The table collects calculated Debye temperature, elastic constant C11 and formation energy for 10 crystals of space group R3m that contain sulfur. The method was PET-OMat-S, and the program UPET.

```
crystal	elastic Debye temperature (K)	C11 (GPa)	formation energy (eV/atom)
ZnSiCS	638.2	249	-0.16
NbInCS	348.3	177	-0.12
Zn3CdHgS5	264.0	90	-0.61
Cd3Hg2SeS4	187.9	76	-0.43
MgCd4SeS4	224.6	75	-0.79
Mg4Hg4Se3S5	200.2	71	-0.73
MgHg4SeS4	178.3	71	-0.38
Cd8TeSe4S3	185.1	70	-0.60
GePbTeS	172.4	67	-0.29
Zn5Hg2Te6S	180.4	63	-0.37
```

No crystal in the table exceeds ZnSiCS in elastic constant C11, which reaches 249 GPa there, and none falls below Zn5Hg2Te6S, at 63 GPa. There is a tendency for Debye temperature and elastic constant C11 to go together: a higher Debye temperature generally comes with a higher elastic constant C11. The tendency has exceptions. One is Cd8TeSe4S3, which has a higher Debye temperature than MgHg4SeS4 (185.1 K against 178.3 K) but an elastic constant C11 of 70 GPa, lower than the 71 GPa of MgHg4SeS4.